### Table of calculated density and volume per atom for crystals of space group Cm

Calculations with PET-MAD-S 1.6 in UPET were carried out for 10 crystals of space group Cm. The table gives the resulting density and volume per atom. The mean atomic mass listed in the table is not a result of the calculations but follows directly from the chemical formula.

```
crystal,mean atomic mass (u),density (g/cm³),volume per atom (Å³)
Cd2TeSe,107.8,5.6,32.0
Ge3Sn2Te3S2,90.2,5.5,27.3
Al5In2Sb4AsP2,70.6,4.3,27.0
Si5Sn3,62.1,4.1,25.2
ZnCdHg2S4,88.4,6.1,24.1
SiGe6Sn4C,79.2,5.5,24.0
GaAgTeSe,96.0,6.8,23.3
Al3SbPN,41.3,3.7,18.5
Si11C,26.7,2.4,18.2
GaInO3,46.5,6.5,11.9
```

A larger volume per atom mostly goes together with a higher mean atomic mass in this table. The tendency does not hold for Al5In2Sb4AsP2 and GaAgTeSe: with 27.0 Å³ the volume per atom of Al5In2Sb4AsP2 is larger than the 23.3 Å³ of GaAgTeSe, while the mean atomic mass of Al5In2Sb4AsP2, 70.6 u, is lower than that of GaAgTeSe, 96.0 u. The volume per atom ranges from 11.9 Å³ for GaInO3 to 32.0 Å³ for Cd2TeSe.